### Computed minimum direct gaps of crystals that contain iodine

The minimum direct gaps in the following table are calculated values. They were obtained with PBEsol+D3 in GPAW for 10 crystals that contain iodine. Note the two steps: the structures were relaxed with PBE+D3(BJ), and the properties were calculated afterwards with a different method. Keep in mind that the mean atomic mass is given by the formula. It is not an output of the calculations.

```
crystal   structure  minimum direct gap (eV)  mean atomic mass (u)
BiI3            R-3                    2.310                147.42
SnPbI4         P2/m                    1.780                138.92
BiSbI6           R3                    2.101                136.52
HgIBr         P-4m2                    0.862                135.80
LiAuI4       P2_1/c                    0.499                118.58
SbSeI          Pnma                    1.299                109.21
Sb2SeSI2     Pmn2_1                    1.415                101.39
NaAuICl        Pmm2                    1.129                 95.58
LiAuICl        Pmm2                    1.182                 91.56
ZnI2O6           P3                    2.863                 46.13
```

With 2.863 eV, the minimum direct gap of ZnI2O6 is the largest in this table. The minimum direct gap of LiAuI4, 0.499 eV, is the smallest. The mean atomic mass and the minimum direct gap vary here without any evident relation to each other.

These calculations cannot decide whether each crystal can be made in practice, and a few of them exist only on paper.